For 9 crystals that contain gallium, the Young's modulus and transverse speed of sound were calculated with tblite 0.8.0 at the GFN1-xTB level and are given in the table. Values of the mean atomic mass follow from the composition and were not obtained from the calculations.

```
crystal,mean atomic mass (u),Young's modulus (GPa),transverse speed of sound (km/s)
AlGa2As3 (C222_1),65.2,73.9,2.5
Al3Ga4As7 (R3m),63.2,74.3,2.5
Al3Ga2InAs3P3 (Cm),54.4,74.5,2.7
AlGa2In3P6 (P3m1),58.1,79.6,2.8
Al3Ga4As7 (C2),63.2,75.1,2.5
ScGa4InN6 (Cm),43.6,96.6,2.5
Ga3AlAs4 (P-4m2),67.0,66.3,2.3
Al2GaAs2P (Cm),50.8,83.7,2.9
Al2Ga4As5P (C222),61.5,78.5,2.6
```

The highest transverse speed of sound in the table is that of Al2GaAs2P, 2.9 km/s, and the lowest is that of Ga3AlAs4, 2.3 km/s. Crystals with a higher transverse speed of sound mostly have a lower mean atomic mass. The trend is broken by AlGa2In3P6 and ScGa4InN6. With 2.8 km/s, AlGa2In3P6 has a higher transverse speed of sound than ScGa4InN6 with 2.5 km/s, but the mean atomic mass of AlGa2In3P6 (58.1 u) is higher than that of ScGa4InN6 (43.6 u).